Calculated elastic constant C12, elastic constant C11 and effective electron mass: crystals of three elements

The table below lists the elastic constant C12, elastic constant C11 and effective electron mass of 16 crystals of three elements, calculated with r2SCAN+rVV10 in the unnamed code.

```
crystal	structure	C12 (GPa)	C11 (GPa)	electron mass (mₑ)
SnPb2I6	P-3m1	9.24	29.1	0.371
CdPbI4	R-3m	14.77	33.2	0.450
GaInSe2	P6_3mc	24.86	83.2	0.124
Al4Se3S	P3m1	28.67	104.7	0.492
MoTeSe	P6_3mc	37.29	154.9	0.548
YNiSb	half-Heusler	45.92	212.1	0.760
AgAu3O2	R-3m	73.06	99.1	0.712
Cu3AgO2	R-3m	73.30	108.2	0.869
Cr2CdS4	spinel	78.42	120.9	0.296
BaSnO2	P4mm	91.24	112.6	0.981
Lu2Zr2O7	Fd-3m	110.94	336.5	0.590
YAlO3	cubic perovskite	129.34	418.7	0.465
MgBe3O4	I-42m	141.35	301.2	0.477
Be3HgO4	I-42m	148.37	279.7	0.325
ScInO3	R-3	164.30	318.7	0.450
WMoO4	P-6m2	191.62	544.5	0.630
```

The effective electron mass ranges from 0.124 mₑ for GaInSe2 to 0.981 mₑ for BaSnO2. The effective electron mass and the elastic constant C11 vary here without any evident relation to each other.